In what follows, 9 indium-doped crystals are compared by their change in volume per atom and substitution energy, all calculated with PET-OMAD-S in UPET.

```
crystal,crystal structure,defect,change in volume (%),substitution energy (eV)
ZnO,zinc blende,"In-doped, cell of 32 atoms",2.533,0.70
SiGe,Pmma,"In-doped, cell of 32 atoms",1.875,0.74
Ta2Ga3,P4/m,"In-doped, cell of 30 atoms",1.143,0.81
ZnCdTe2,P3m1,"In-doped, cell of 36 atoms",0.603,0.42
SrHg,CsCl type,"In-doped, cell of 32 atoms",0.449,0.28
CdS,rock salt,"In-doped, cell of 32 atoms",0.154,-0.18
Mg5Pb,P-62m,"In-doped, cell of 36 atoms",0.143,-0.17
IrSn2,fluorite,"In-doped, cell of 24 atoms",-0.107,0.20
AuPd2Sn2,P3m1,"In-doped, cell of 30 atoms",-0.157,-0.04
```

In general, a larger change in volume per atom goes together with a higher substitution energy, though not in every case. Against this tendency, In-doped ZnO has a larger change in volume per atom than In-doped Ta2Ga3 (2.533 % against 1.143 %) but a lower substitution energy (0.70 eV against 0.81 eV). Another counterexample involves In-doped CdS and In-doped IrSn2. The change in volume per atom of In-doped CdS is larger, at 0.154 % against -0.107 % for In-doped IrSn2, whereas its substitution energy, -0.18 eV, is lower than that of In-doped IrSn2, 0.20 eV.

Defect energies refer to neutral defects, with atoms exchanged with the pure elements.